**Fermi velocity and density of states near the Fermi level of crystals that contain arsenic**

The Fermi velocity and density of states near the Fermi level shown here were obtained from r2SCAN+rVV10 calculations in VASP for 8 crystals that contain arsenic. For the geometry, structures that had previously been relaxed with rev-vdW-DF2 were used. No calculation was needed for the mean atomic mass, as it was obtained from the formula of each crystal.

\begin{tabular}{lrrrr}
\hline
crystal & structure & mean atomic mass (u) & mean Fermi velocity (×10⁵ m/s) & DOS within 0.2 eV of the Fermi level (states/eV per atom) \\
\hline
CrAsCl & P3m1 & 54.12 & 2.4 & 0.74 \\
VGe2As & R3m & 67.78 & 3.0 & 0.57 \\
Fe2AsI & R3m & 78.38 & 2.3 & 0.42 \\
VPbAsN & P3m1 & 86.77 & 6.6 & 0.41 \\
ZrPbAsN & P3m1 & 96.84 & 7.6 & 0.38 \\
Mn2AsBr & R3m & 66.18 & 3.8 & 0.36 \\
GaBSbAs & R3m & 69.30 & 9.0 & 0.36 \\
HfPbAsN & P3m1 & 118.65 & 8.3 & 0.34 \\
\hline
\end{tabular}

GaBSbAs had the highest Fermi velocity of all the crystals, 9.0 ×10⁵ m/s, whereas the Fermi velocity of Fe2AsI was the lowest, 2.3 ×10⁵ m/s. When the crystals were compared, those with a higher Fermi velocity mostly had a lower density of states near the Fermi level. An exception to this was ZrPbAsN: its Fermi velocity (7.6 ×10⁵ m/s) was higher than that of Mn2AsBr (3.8 ×10⁵ m/s), but its density of states near the Fermi level (0.38 states/eV per atom) was higher than that of Mn2AsBr (0.36 states/eV per atom).